Results for crystals of space group I-4m2: formation energy and effective electron mass

Calculations with PBEsol in Quantum ESPRESSO yield the formation energy and effective electron mass of the 11 crystals of space group I-4m2 in the table.

| crystal | formation energy (eV/atom) | electron mass (mₑ) |
|---|---|---|
| Be4CdS5 | -0.9672 | 0.430 |
| Be4CdSe5 | -0.7115 | 0.333 |
| Al2Ga2B3As7 | -0.0346 | 0.298 |
| Si4SnC5 | 0.0044 | 0.294 |
| Si9Ge | 0.0045 | 0.258 |
| Zn3Be2Se4S | -0.7297 | 0.177 |
| Zn4CdS5 | -0.7759 | 0.159 |
| Zn5Se4S | -0.6904 | 0.105 |
| Cu2AgBr3 | -0.3371 | 0.100 |
| Cd7Se2S5 | -0.6032 | 0.087 |
| Al3Ga2In2As7 | -0.3188 | 0.051 |

In this table, the formation energy and the effective electron mass show no clear connection.